Bulk modulus and band gap of crystals of two elements

This table gives bulk modulus and band gap for 18 crystals of two elements. Calculations done in the unnamed plane-wave code at the LDA level.

```
crystal     structure  bulk modulus (GPa)  band gap (eV)
LiF            P6_3mc                  62            7.8
BaF2         P6_3/mmc                  72            5.9
AlN          P6_3/mmc                 223            3.6
Be3N2            Ia-3                 234            3.3
CaO          P6_3/mmc                 103            3.2
Li2Se    antifluorite                  38            2.7
SrO          P6_3/mmc                  83            2.6
SrO2           I4/mmm                 100            2.5
TiO2         I4_1/amd                 191            2.1
Na2Te    antifluorite                  23            2.1
Ga2S3            Imm2                  40            1.4
BaS3          P-42_1m                  47            1.3
RuAl2            Fddd                 188            0.1
NdN         rock salt                 156            0.0
TaC         rock salt                 359            0.0
Ti3Al        P6_3/mmc                 129            0.0
LiB          P6_3/mmc                  63            0.0
GaAs           P4/mmm                  77            0.0
```

LiF and LiB have nearly the same bulk modulus (62 GPa and 63 GPa). Their band gaps differ clearly: 7.8 eV and 0.0 eV. Checked bulk modulus against band gap. No clear relation in this set.

With LDA, calculated band gaps usually fall below measured ones.